Crystals that contain oxygen: mean nearest-neighbour distance, formation energy and band gap

Tabulated are calculated mean nearest-neighbour distance, formation energy and band gap (PBEsol, the unnamed code) for 11 crystals that contain oxygen.

\begin{tabular}{lrrrr}
\hline
crystal & structure & mean nearest-neighbour distance (Å) & formation energy (eV/atom) & band gap (eV) \\
\hline
Al3InC2O2 & P3m1 & 1.9559 & -0.8300 & 0.00 \\
InBiO3 & R3c & 2.1622 & -1.4268 & 3.04 \\
Sr3GeO & Pm-3m & 2.7062 & -1.4673 & 0.00 \\
WMo3O12 & P4 & 1.8053 & -2.0214 & 0.58 \\
Ba2NaReO6 & Fm-3m & 2.1218 & -2.3930 & 2.02 \\
TiWO5 & I4mm & 1.8433 & -2.4303 & 0.70 \\
KLaTaBiO6 & P4mm & 2.1642 & -2.4932 & 1.55 \\
La2PO2 & I4/mmm & 2.5490 & -2.6128 & 0.00 \\
Gd2TiCoO6 & Fm-3m & 2.0366 & -2.7330 & 0.00 \\
SiO2 & P4\_12\_12 & 1.6188 & -2.8527 & 5.57 \\
PaBa2NdO6 & Fm-3m & 2.3633 & -3.2835 & 0.49 \\
\hline
\end{tabular}

Here the formation energy does not follow the band gap in any evident way. Extremes of formation energy: Al3InC2O2 at -0.8300 eV/atom and PaBa2NdO6 at -3.2835 eV/atom.